# Computed minimum optical phonon frequency, Young's modulus and Debye temperature for crystals that contain ruthenium

The minimum optical phonon frequency, Young's modulus and Debye temperature below are computed values. We got them with PET-OMat-S in UPET, for 18 crystals that contain ruthenium.

```
crystal       structure  min. optical phonon at Γ (cm⁻¹)  Young's modulus (GPa)  elastic Debye temperature (K)
Ru3Sn2             R-3m                               57                   71.1                            204
Ni2RuGe6          P-3m1                               54                   73.7                            251
TiAgRuW            P4mm                              104                  157.6                            303
TaAlNiRu           P4mm                              132                  161.0                            325
NiCu2Ru3Mo2        C222                               26                  179.1                            352
Ni5Ru3Si2Ge2       P3m1                               65                  147.8                            355
TiNiRuW            P4mm                              137                  204.2                            357
Cu3Ru              R-3m                               80                  181.7                            383
CoRu3Mo3            R3m                               54                  245.5                            402
CoNiPdRu           Pmmm                              121                  225.1                            407
Co3Ir4Ru             P2                               83                  375.1                            426
Al3PtRu2         P4/mmm                               85                  240.2                            432
Co5NiRu2         P4/mmm                               81                  269.8                            482
Co4RuSi10          C2/m                               85                  162.0                            485
NiRuSi2            P2_1                              133                  242.5                            514
Al3CuRu2           Cmmm                              133                  245.4                            514
Al8Co3Ru5          Pmmm                              100                  254.2                            526
Al2CoRu         Heusler                              209                  270.0                            555
```

Now compare the Debye temperature with the Young's modulus. A higher Debye temperature mostly comes with a higher Young's modulus. The trend isn't perfect. Compare Co4RuSi10 with CoRu3Mo3. Debye temperature: 485 K and 402 K. Young's modulus: 162.0 GPa and 245.5 GPa. So Co4RuSi10 has the higher Debye temperature, but its Young's modulus is lower. Compare Co3Ir4Ru and Al3PtRu2. The Debye temperature is almost the same, 426 K and 432 K. The Young's modulus isn't: 375.1 GPa against 240.2 GPa. Calculations like these do not show if all these crystals can be made. Some of them exist only on paper.